Below you'll find 9 tantalum vacancies with their defect formation energy, maximum shift of a host atom and outward shift of the neighbours. These are calculated values. The method was PET-OMat-S, run in UPET 0.3.1.

| crystal | crystal structure | defect | defect formation energy (eV) | max. shift of a host atom (Å) | mean outward shift of neighbours (Å) |
|---|---|---|---|---|---|
| YTaO4 | P2/c | Ta vacancy, cell of 23 atoms | 17.066 | 0.34 | 0.2 |
| LiTaO3 | R-3 | Ta vacancy, cell of 39 atoms | 16.216 | 0.67 | 0.3 |
| Ta3NbC4 | Pm-3m | Ta vacancy, cell of 31 atoms | 3.758 | 0.05 | 0.0 |
| Ta3NbSi4C8 | I-4m2 | Ta vacancy (site 2 of 2), cell of 31 atoms | 2.804 | 0.19 | 0.2 |
| Ta3SiGe5 | C2 | Ta vacancy (next to 9 Ge and 1 Si), cell of 26 atoms | 2.439 | 0.19 | 0.0 |
| TaTeS | F-43m | Ta vacancy, cell of 23 atoms | 2.409 | 0.45 | 0.0 |
| TaNb3 | Fm-3m | Ta vacancy, cell of 31 atoms | 2.405 | 0.10 | −0.1 |
| TaCo2 | R-3m | Ta vacancy, +1% biaxial strain in the (111) plane, cell of 23 atoms | 1.794 | 0.30 | 0.0 |
| Ti3TaSi4 | Pmmm | Ta vacancy, cell of 31 atoms | 1.500 | 0.13 | −0.1 |

The largest maximum shift of a host atom belongs to the Ta vacancy in LiTaO3, with 0.67 Å. The smallest belongs to the Ta vacancy in Ta3NbC4, with 0.05 Å. Crystals with a larger outward shift of the neighbours mostly have a larger maximum shift of a host atom as well. It is a tendency, not a strict rule.

The Ta vacancy in Ta3NbSi4C8 and the Ta vacancy in TaTeS go against this. The Ta vacancy in Ta3NbSi4C8 has the larger outward shift of the neighbours, 0.2 Å against 0.0 Å. Yet its maximum shift of a host atom is smaller, 0.19 Å against 0.45 Å. The Ta vacancy in Ta3NbC4 and the Ta vacancy in Ti3TaSi4 form a further exception. The Ta vacancy in Ta3NbC4 has 0.0 Å for its outward shift of the neighbours and the Ta vacancy in Ti3TaSi4 has −0.1 Å, so the outward shift of the neighbours of the Ta vacancy in Ta3NbC4 is larger. Even so, the Ta vacancy in Ta3NbC4 has a maximum shift of a host atom of 0.05 Å, which is smaller than the 0.13 Å of the Ta vacancy in Ti3TaSi4. Split the table by whether the crystals contain niobium. The 3 that do average 0.11 Å in maximum shift of a host atom, the others 0.35 Å. The defect energies refer to exchange of atoms with the pure elements. The defects themselves are neutral.